### Crystals of three elements: calculated band gaps

We report the band gaps of 9 crystals of three elements, calculated at the PBEsol level with SIESTA. Structural relaxation was carried out beforehand at the PBE level. The mean atomic mass listed in the table is obtained from the composition alone and not from the calculations. With PBEsol, computed band gaps usually fall below those obtained experimentally.

```
crystal  structure  mean atomic mass (u)  band gap (eV)
GaAlN2        Ima2                  31.2           2.70
YAlO3         Imma                  32.8           4.31
NiPdPt2       Pmmm                 138.8           0.00
Ta2WSi6       C222                  79.4           0.00
PbZrO3        Amm2                  69.3           2.58
Al2GaN3         Cm                  27.6           3.22
CoReP         Pnma                  92.0           0.00
Fe2CoNi       Cmmm                  57.3           0.00
Zr3HfO8       Cmmm                  48.3           3.42
```

In broad terms, the band gap tends to be smaller where the mean atomic mass is higher. Comparing YAlO3 with Al2GaN3 illustrates a departure from the trend. With a mean atomic mass of 32.8 u against 27.6 u, YAlO3 might be expected to follow the pattern, yet its band gap of 4.31 eV is larger than the 3.22 eV found for Al2GaN3. A second counter-example is provided by Zr3HfO8 and GaAlN2, where Zr3HfO8 has the higher mean atomic mass (48.3 u and 31.2 u, respectively) but its band gap is larger (3.42 eV and 2.70 eV, respectively). The 3 crystals that contain oxygen have a mean band gap of 3.44 eV, compared with 0.99 eV for the remainder.